# Defect formation energy and maximum atomic spin moment of point defects in crystals that contain lithium, calculated values

The following table holds 17 point defects in crystals that contain lithium together with their defect formation energy and maximum atomic spin moment, all calculated by me with PBE in SIESTA.

```json
[
  {"crystal": "LiBr", "crystal structure": "rock salt", "defect": "Br vacancy, cell of 53 atoms", "defect formation energy (eV)": 0.978, "max. spin moment of an atom (μB)": 0.135},
  {"crystal": "Li16Nb2N8O", "crystal structure": "R-3", "defect": "Li vacancy (next to 6 Li, 3 N and 1 O), cell of 26 atoms", "defect formation energy (eV)": 2.572, "max. spin moment of an atom (μB)": 0.175},
  {"crystal": "LiYO2", "crystal structure": "P2_1/c", "defect": "Li-on-Y antisite, cell of 32 atoms", "defect formation energy (eV)": 8.444, "max. spin moment of an atom (μB)": 0.339},
  {"crystal": "LiInSe2", "crystal structure": "Pna2_1", "defect": "In vacancy, cell of 31 atoms", "defect formation energy (eV)": 4.088, "max. spin moment of an atom (μB)": 0.406},
  {"crystal": "LiTaNbAgO6", "crystal structure": "C2", "defect": "Nb interstitial, cell of 31 atoms", "defect formation energy (eV)": 1.694, "max. spin moment of an atom (μB)": 0.490},
  {"crystal": "Li2NbSbO6", "crystal structure": "R3", "defect": "Li-on-Nb antisite, cell of 40 atoms", "defect formation energy (eV)": 11.293, "max. spin moment of an atom (μB)": 0.633},
  {"crystal": "LiSiNO", "crystal structure": "Pca2_1", "defect": "Li-on-Si antisite, cell of 32 atoms", "defect formation energy (eV)": 8.156, "max. spin moment of an atom (μB)": 0.642},
  {"crystal": "NaLiTa2O6", "crystal structure": "R3", "defect": "Ta vacancy (site 1 of 2), cell of 39 atoms", "defect formation energy (eV)": 17.448, "max. spin moment of an atom (μB)": 0.720},
  {"crystal": "LiHF2", "crystal structure": "R-3m", "defect": "F vacancy, −2% biaxial strain in the (0001) plane, cell of 31 atoms", "defect formation energy (eV)": 6.633, "max. spin moment of an atom (μB)": 0.759},
  {"crystal": "NaLiNb2O6", "crystal structure": "R3", "defect": "Li-on-Nb antisite (site 2 of 2), cell of 40 atoms", "defect formation energy (eV)": 11.416, "max. spin moment of an atom (μB)": 0.780},
  {"crystal": "LiNbO3", "crystal structure": "R3c", "defect": "Li-on-Nb antisite, cell of 40 atoms", "defect formation energy (eV)": 11.538, "max. spin moment of an atom (μB)": 0.891},
  {"crystal": "LiTaO3", "crystal structure": "R3c", "defect": "Ta vacancy, cell of 39 atoms", "defect formation energy (eV)": 17.668, "max. spin moment of an atom (μB)": 1.007},
  {"crystal": "Li2TaNbO6", "crystal structure": "R3", "defect": "Nb vacancy, cell of 39 atoms", "defect formation energy (eV)": 16.910, "max. spin moment of an atom (μB)": 1.011},
  {"crystal": "Li2VAlO4", "crystal structure": "P2/m", "defect": "Li-on-Al antisite, cell of 32 atoms", "defect formation energy (eV)": 0.845, "max. spin moment of an atom (μB)": 1.376},
  {"crystal": "Li2ReCl6", "crystal structure": "–", "defect": "Re vacancy, sheet, cell of 35 atoms", "defect formation energy (eV)": 5.965, "max. spin moment of an atom (μB)": 1.642},
  {"crystal": "LiFeP", "crystal structure": "P4/nmm", "defect": "Fe-on-Li antisite, cell of 24 atoms", "defect formation energy (eV)": 1.407, "max. spin moment of an atom (μB)": 2.867},
  {"crystal": "LiCrAsBr", "crystal structure": "P3m1", "defect": "Cr-on-Li antisite, cell of 36 atoms", "defect formation energy (eV)": 2.100, "max. spin moment of an atom (μB)": 3.988}
]
```

In this table the Cr-on-Li antisite in LiCrAsBr has the largest maximum atomic spin moment, 3.988 μB, and the Br vacancy in LiBr the smallest, 0.135 μB. In this table I find no clear relation between the maximum atomic spin moment and the defect formation energy. Averaged over the 11 crystals that contain oxygen, the maximum atomic spin moment is 0.733 μB. The remaining crystals average 1.633 μB. The defect energies are for neutral defects, with atoms exchanged with the pure elements.